Below are volume per atom, density and formation energy for 14 crystals of two elements. These are calculated values, obtained with vdW-DF-cx in SIESTA 5.4.2. Mean atomic masses are given from the formula and are not calculation results.

```
crystal     structure  volume per atom (Å³)  mean atomic mass (u)  density (g/cm³)  formation energy (eV/atom)
ReMo2            Fmmm                 15.25                 126.0            13.72                       0.072
In2Sn    antifluorite                 30.93                 116.1             6.23                       0.062
Cu2Pt           P-3m1                 12.98                 107.4            13.74                      -0.085
BaS         NiAs type                 32.58                  84.7             4.32                      -2.312
Sn3S2          P2_1/m                 26.42                  84.0             5.28                      -0.341
WS2              Pa-3                 16.96                  82.7             8.09                      -0.388
VRu         CsCl type                 13.28                  76.0             9.51                      -0.240
GeSe        NiAs type                 23.37                  75.8             5.39                      -0.229
IrO2           rutile                 10.60                  74.7            11.71                      -1.010
CoGe            P2_13                 12.20                  65.8             8.96                      -0.211
Co7Pd            Fmmm                 11.09                  64.9             9.71                       0.069
ZrSi      zinc blende                 27.52                  59.7             3.60                       0.477
CaCu5          P6/mmm                 14.69                  59.6             6.74                      -0.103
TiCu           P4/nmm                 13.89                  55.7             6.66                      -0.142
```

The density ranges from 3.60 g/cm³ for ZrSi to 13.74 g/cm³ for Cu2Pt. A larger volume per atom tends to go with a lower density. This is a tendency, not a strict rule.

An exception: ReMo2 has a larger volume per atom than CoGe (15.25 Å³ against 12.20 Å³), yet its density of 13.72 g/cm³ is higher than the 8.96 g/cm³ of CoGe. Density equals mean atomic mass over volume per atom. For ReMo2 the volume is larger, but the mean mass is also larger: 126.0 u compared with 65.8 u for CoGe. The mass wins, so ReMo2 is denser.